In what follows, 8 crystals of space group I-4m2 that contain sulfur are compared by their density, lattice parameter a and band gap, all calculated with PBE in Quantum ESPRESSO.

```json
[
  {"crystal": "MnS", "density (g/cm³)": 3.5, "a (Å)": 3.92, "band gap (eV)": 1.17},
  {"crystal": "Zn5Se3S2", "density (g/cm³)": 4.7, "a (Å)": 3.97, "band gap (eV)": 1.41},
  {"crystal": "Zn5TeSe2S2", "density (g/cm³)": 4.8, "a (Å)": 4.05, "band gap (eV)": 1.01},
  {"crystal": "CdHg4S5", "density (g/cm³)": 6.7, "a (Å)": 4.23, "band gap (eV)": 0.00},
  {"crystal": "Cd5Se3S2", "density (g/cm³)": 5.1, "a (Å)": 4.31, "band gap (eV)": 0.62},
  {"crystal": "Hg5Se3S2", "density (g/cm³)": 7.4, "a (Å)": 4.36, "band gap (eV)": 0.00},
  {"crystal": "HfTiS4", "density (g/cm³)": 4.4, "a (Å)": 4.95, "band gap (eV)": 0.00},
  {"crystal": "SnBiSbS4", "density (g/cm³)": 5.3, "a (Å)": 5.67, "band gap (eV)": 0.00}
]
```

With 5.67 Å, SnBiSbS4 has the largest lattice parameter a in the table, and MnS has the smallest, at 3.92 Å. A larger band gap is, for the most part, accompanied by a smaller lattice parameter a. Against this tendency, Zn5Se3S2 has a larger band gap than MnS (1.41 eV against 1.17 eV) but a larger lattice parameter a (3.97 Å against 3.92 Å). Calculations with PBE usually give band gaps smaller than those measured.